**Results for crystals of space group Pbca that contain oxygen, lattice parameter b and band gap**

Below are the lattice parameter b and band gap for 7 crystals of space group Pbca that contain oxygen, calculated with r2SCAN+SOC as implemented in the unnamed plane-wave code. The mean atomic mass given in the table is derived from the formula alone.

```
crystal,mean atomic mass (u),b (Å),band gap (eV)
SiO2,20.0,8.2756,6.872
LaTaO4,64.0,7.9565,3.219
ZrO2,41.1,9.9847,4.371
SnO2,50.2,9.6314,2.035
TiO2,26.6,9.1879,2.738
HfO2,70.2,9.8521,4.921
GeO2,34.9,8.7869,2.933
```

Of all the entries, SiO2 shows the largest band gap (6.872 eV) and SnO2 the smallest (2.035 eV). The band gap does not follow the lattice parameter b in any clear way in this set. For SiO2 6.872 eV, GeO2 2.933 eV, SnO2 2.035 eV the band gap goes down with each step down the group.